The table lists the maximum zone-centre phonon frequency without LO shift, density and minimum optical phonon frequency of 9 crystals of space group F-43m, which we calculate with PBE in GPAW.

```
crystal   max. phonon at Γ, no LO shift (cm⁻¹)  density (g/cm³)  min. optical phonon at Γ (cm⁻¹)
CsNaMnH6                                  1676              2.4                             −307
Li2GaRh                                    425              5.7                              169
KIO4                                       802              2.5                             −109
GeCO4                                     1232              2.7                             −266
CeCdNi4                                    287              9.1                              108
TaMnAlCo                                   326             10.2                              200
Li2GaPd                                    409              5.5                              145
TiNiWMo                                    248             10.9                              140
ZnRhIrGe                                   203             12.8                              142
```

Of all crystals listed, ZnRhIrGe shows the highest density, at 12.8 g/cm³, while CsNaMnH6 shows the lowest, at 2.4 g/cm³. The density mostly decreases as the maximum zone-centre phonon frequency without LO shift increases: a higher maximum zone-centre phonon frequency without LO shift usually comes with a lower density. The tendency does not hold for Li2GaRh and Li2GaPd. With a maximum zone-centre phonon frequency without LO shift of 425 cm⁻¹, Li2GaRh exceeds Li2GaPd (409 cm⁻¹) in this respect, but its density of 5.7 g/cm³ is higher than that of Li2GaPd, which is 5.5 g/cm³. Negative entries in the table denote imaginary phonon frequencies, which show that the structure is not stable in this form.